Crystals of four elements: band gap and formation energy

The table below collects the band gap and formation energy of 7 crystals of four elements, all of them calculated with PBE in VASP.

```
crystal             band gap (eV)  formation energy (eV/atom)
HfTiSn2O8 (P3m1)             3.72                     -2.2354
CoNi2IrSi8 (Cm)              0.00                     -0.4424
Gd2ScAlO6 (P4/mmm)           1.36                     -3.1366
MnFeCoPd (Amm2)              0.00                      0.0060
Li2VCo3O8 (R-3m)             0.26                     -1.6363
CrCuAsCl (R3m)               0.61                     -0.0689
AlFeBi2O6 (Fm-3m)            0.00                     -1.4955
```

The 3 crystals that contain cobalt have a mean band gap of 0.09 eV, whereas the others average 1.42 eV. Comparing the formation energy with the band gap, one finds that a higher formation energy goes with a smaller band gap in most of the table. Compare CrCuAsCl and AlFeBi2O6. Although the formation energy of CrCuAsCl is higher (-0.0689 eV/atom against -1.4955 eV/atom), its band gap (0.61 eV) is larger than the 0.00 eV of AlFeBi2O6.